# Density of states near the Fermi level and volume per atom calculated for crystals that contain lead

Using VASP 6.6.1, we computed the density of states near the Fermi level and volume per atom of 9 crystals that contain lead at the PBE level. The results are listed in the table.

```
crystal	DOS within 0.2 eV of the Fermi level (states/eV per atom)	volume per atom (Å³)
Pb4As (I4/mmm)	0.49	29.91
La2FeMoPb2 (P-4m2)	1.36	26.60
Si4GePb (P3m1)	0.12	24.04
Pb5C3 (Pmm2)	0.33	23.82
GePb3C2 (P3m1)	0.24	23.64
VSnPbC (Pmm2)	0.64	22.88
PdPtPbSb (P3m1)	0.48	22.03
Ta3Ge2PbC2 (Cmm2)	0.63	20.32
Fe2SnPbO6 (P4/mmm)	0.40	11.50
```

With a volume per atom of 29.91 Å³, Pb4As stands at the upper end of the range, while Fe2SnPbO6, at 11.50 Å³, marks the lower end. Across the crystals listed, the density of states near the Fermi level gives no reliable indication of the volume per atom.